This table covers 11 films with (100) faces. For each, it gives the mean nearest-neighbour distance and surface energy, calculated with PBEsol in the unnamed code.

| crystal | crystal structure | film | mean nearest-neighbour distance (Å) | surface energy (J/m²) |
|---|---|---|---|---|
| Cu2GeSe2S(100) | Cmc2_1 | 17.3 Å | 2.28 | 0.230 |
| AgSi4(100) | Fmmm | 7.4 Å | 2.41 | 0.407 |
| Al4Co3Ni2Ru3(100) | P2/m | 18.2 Å | 2.45 | 2.357 |
| HfNiSi2(100) | Pmn2_1 | 5.7 Å | 2.42 | 1.663 |
| TaNb4Ru5(100) | C2/m | 6.6 Å | 2.57 | 2.761 |
| HfSi4C5(100) | I-4 | 7.1 Å | 1.86 | 3.608 |
| Ba3LaAs2(100) | Immm | 9.3 Å | 3.13 | 0.417 |
| ThGe2(100) | Cmmm | 4.0 Å | 2.71 | 1.260 |
| ZrTiN(100) | Cmmm | 13.9 Å | 2.12 | 2.182 |
| Ge2SnPb2C(100) | I-4m2 | 8.3 Å | 2.48 | 0.619 |
| NiPtSiGe(100) | Pmn2_1 | 10.7 Å | 2.34 | 1.706 |

For mean nearest-neighbour distance, Ba3LaAs2(100) stands at the top with 3.13 Å. HfSi4C5(100) stands at the bottom with 1.86 Å. No clear trend connects the mean nearest-neighbour distance with the surface energy in this set. Compare Al4Co3Ni2Ru3(100) and Ge2SnPb2C(100). Their mean nearest-neighbour distances, 2.45 Å and 2.48 Å, are almost equal. Their surface energies, 2.357 J/m² and 0.619 J/m², are clearly different.